We report calculated minimum direct gap and volume per atom for 15 crystals of three elements. Calculations used PBE+D3(BJ) in Quantum ESPRESSO.

| crystal | structure | minimum direct gap (eV) | volume per atom (Å³) |
|---|---|---|---|
| GeSiC2 | I-42d | 1.54 | 11.095 |
| CaCd2As2 | P-3m1 | 0.32 | 23.613 |
| CuSO3 | P2_1/m | 0.47 | 12.098 |
| AlInP2 | P-4m2 | 1.76 | 22.735 |
| LiNO3 | R3m | 2.52 | 11.306 |
| AgNO2 | Imm2 | 1.78 | 14.007 |
| SiSnC2 | I-42d | 1.31 | 12.851 |
| NaHS | P2_1/m | 3.35 | 16.338 |
| B4PN3 | P-6m2 | 0.28 | 10.711 |
| ZnGa2Se4 | I-4 | 1.50 | 23.672 |
| CaCdF4 | P4/nmm | 2.90 | 14.630 |
| Ca3SbAs | Pm-3m | 0.50 | 31.709 |
| InSbS3 | R3m | 0.82 | 22.889 |
| Au4PF | P-43m | 0.40 | 22.484 |
| SiPbC2 | I-42d | 1.48 | 13.719 |

Volume per atom and minimum direct gap show no systematic correlation here. The minimum direct gap ranges from 0.28 eV for B4PN3 to 3.35 eV for NaHS.